### Electron affinity, band gap and ionisation energy of films that contain silicon from calculation

The following table gives the electron affinity, band gap and ionisation energy for 17 films that contain silicon. These values come from PBEsol calculations carried out in GPAW. All structures used here were relaxed beforehand with r2SCAN.

```
crystal	crystal structure	film	electron affinity (eV)	band gap (eV)	ionisation energy (eV)
Si2GeN4(010)	P2_1/m	7.4 Å	4.69	0.97	5.7
Rb2SiF6(110)	Fm-3m	12.2 Å	1.34	6.66	8.0
Si2N2O(010)	Cmc2_1	11.1 Å	3.10	3.26	6.4
SnSiO4(110)	C222_1	10.2 Å	5.67	2.53	8.2
TiSiO4(010)	Cmmm	12.6 Å	6.64	0.97	7.6
Si3Sn(010)	Fmm2	9.6 Å, H-capped	3.81	0.72	4.5
Si5Sn(11-20)	P3m1	4.0 Å, H-capped	2.90	2.08	5.0
SiO2(100)	rutile	6.3 Å	3.87	4.69	8.6
SiGeO4(100)	P2_1	4.3 Å	3.69	4.40	8.1
LiSi2N3(110)	Cmc2_1	13.8 Å	1.70	3.66	5.4
Si3Ge2SnC2(11-20)	P3m1	9.0 Å	4.56	0.15	4.7
AlSiP3(001)	Pnma	9.1 Å	4.82	0.24	5.1
MgSiO3(001)	C2/c	4.9 Å	2.42	3.29	5.7
BeSiAs2(110)	I-42d	3.8 Å	4.23	1.35	5.6
SiGe(100)	Ama2	9.8 Å, H-capped	3.56	0.90	4.5
HfSiC2(11-20)	R3m	8.2 Å	3.14	0.71	3.8
Si2Sn(100)	I-4m2	6.1 Å, H-capped	3.48	1.00	4.5
```

A larger band gap is, in most cases, accompanied by a higher ionisation energy. LiSi2N3(110) departs from this trend. Its band gap is larger than that of TiSiO4(010) (3.66 eV against 0.97 eV), yet its ionisation energy is lower (5.4 eV against 7.6 eV). The band gap spans from 0.15 eV for Si3Ge2SnC2(11-20) to 6.66 eV for Rb2SiF6(110).